This entry records calculated formation energy and lattice parameter b for 8 crystals of space group Pm. All values were obtained with PBEsol as implemented in CP2K.

\begin{tabular}{lrr}
\hline
crystal & formation energy (eV/atom) & b (Å) \\
\hline
Al2Ga2PN3 & -0.70 & 3.323 \\
Si5GeSn2C4 & 0.63 & 3.019 \\
Al3GaSb2AsP & -0.24 & 4.162 \\
CoNi2IrSi4 & -0.58 & 3.320 \\
FeCo2PtB4 & -0.31 & 3.130 \\
Ni3RuSi4 & -0.58 & 3.058 \\
Al4PN3 & -1.05 & 3.290 \\
Ca2ZnGe3H2 & -0.39 & 4.148 \\
\hline
\end{tabular}

For these crystals, knowing the lattice parameter b gives little indication of the formation energy. Taking the 3 crystals that contain phosphorus as a group gives a mean formation energy of -0.66 eV/atom, compared with -0.25 eV/atom for the rest of the table.